### Volume per atom and density of crystals that contain gallium

For 13 crystals that contain gallium, the table gives volume per atom and density. The values come from PBEsol calculations that I run in SIESTA 5.4.2. The mean atomic mass is not a calculated result. It follows from the formula alone.

```json
[
  {"crystal": "Ga4GeSb2Se (I-42m)", "mean atomic mass (u)": 84.3, "volume per atom (Å³)": 26.7, "density (g/cm³)": 5.2},
  {"crystal": "Zn3GaN4 (P-43m)", "mean atomic mass (u)": 40.2, "volume per atom (Å³)": 11.6, "density (g/cm³)": 5.8},
  {"crystal": "Ga3BSb4 (R3m)", "mean atomic mass (u)": 88.4, "volume per atom (Å³)": 26.3, "density (g/cm³)": 5.6},
  {"crystal": "AlGa2AsP2 (I-4m2)", "mean atomic mass (u)": 50.5, "volume per atom (Å³)": 21.4, "density (g/cm³)": 3.9},
  {"crystal": "Al2Ga (I4/mmm)", "mean atomic mass (u)": 41.2, "volume per atom (Å³)": 16.4, "density (g/cm³)": 4.2},
  {"crystal": "ZnAlGaO4 (R3m)", "mean atomic mass (u)": 32.3, "volume per atom (Å³)": 10.4, "density (g/cm³)": 5.2},
  {"crystal": "AlGaIn2As3P (Pmm2)", "mean atomic mass (u)": 72.8, "volume per atom (Å³)": 25.0, "density (g/cm³)": 4.8},
  {"crystal": "Ga3AlN4 (Cm)", "mean atomic mass (u)": 36.5, "volume per atom (Å³)": 11.3, "density (g/cm³)": 5.4},
  {"crystal": "AlGa3In2As6 (C2)", "mean atomic mass (u)": 76.3, "volume per atom (Å³)": 24.8, "density (g/cm³)": 5.1},
  {"crystal": "BaGaGeF (P4/nmm)", "mean atomic mass (u)": 74.7, "volume per atom (Å³)": 21.8, "density (g/cm³)": 5.7},
  {"crystal": "Sc3Ga2N5 (C2/m)", "mean atomic mass (u)": 34.4, "volume per atom (Å³)": 10.6, "density (g/cm³)": 5.4},
  {"crystal": "GaAlAs2 (Pmn2_1)", "mean atomic mass (u)": 61.6, "volume per atom (Å³)": 23.1, "density (g/cm³)": 4.4},
  {"crystal": "Ga3AgAs2Te2 (P-4m2)", "mean atomic mass (u)": 90.3, "volume per atom (Å³)": 26.9, "density (g/cm³)": 5.6}
]
```

I see a tendency for the volume per atom to be larger in crystals whose mean atomic mass is higher. Compare Ga3BSb4 with Ga4GeSb2Se. The mean atomic mass is 88.4 u for Ga3BSb4 and 84.3 u for Ga4GeSb2Se. The volume per atom is 26.3 Å³ and 26.7 Å³. So Ga3BSb4 has the higher mean atomic mass and yet the smaller volume per atom. The crystals that contain nitrogen (3 of them) have a mean volume per atom of 11.2 Å³, the others one of 22.3 Å³. ZnAlGaO4 has the smallest volume per atom, 10.4 Å³, and Ga3AgAs2Te2 the largest, 26.9 Å³.